Using SIESTA at the PBEsol level, the maximum atomic spin moments were obtained for 10 crystals of space group Pmmm. They are listed below. The mean atomic mass needs no calculation beyond the formula itself.

| crystal | max. spin moment of an atom (μB) | mean atomic mass (u) |
|---|---|---|
| Ni3Cu | 0.5 | 59.91 |
| MnFe2Ni5Pt4 | 3.5 | 103.37 |
| Mn2CoNi | 2.2 | 56.88 |
| MnCdTe2 | 4.3 | 105.64 |
| Mn2FePt3 | 3.7 | 125.16 |
| Mn2FeNi3 | 2.4 | 56.97 |
| Mn2FePd3 | 3.9 | 80.83 |
| ZrHfMo2O8 | 1.7 | 49.13 |
| FePt2Mo | 2.7 | 135.49 |
| Hf2TiNbO8 | 0.3 | 52.15 |

The largest maximum atomic spin moment belongs to MnCdTe2 (4.3 μB) and the smallest to Hf2TiNbO8 (0.3 μB). There is a general tendency for the maximum atomic spin moment to increase with the mean atomic mass. Compare FePt2Mo with Mn2FePd3: the mean atomic mass is 135.49 u and 80.83 u respectively, so FePt2Mo has the higher mean atomic mass, yet its maximum atomic spin moment is smaller (2.7 μB against 3.9 μB). No monotonic trend in the maximum atomic spin moment appears down the group in Mn2FeNi3 2.4 μB, Mn2FePd3 3.9 μB, Mn2FePt3 3.7 μB.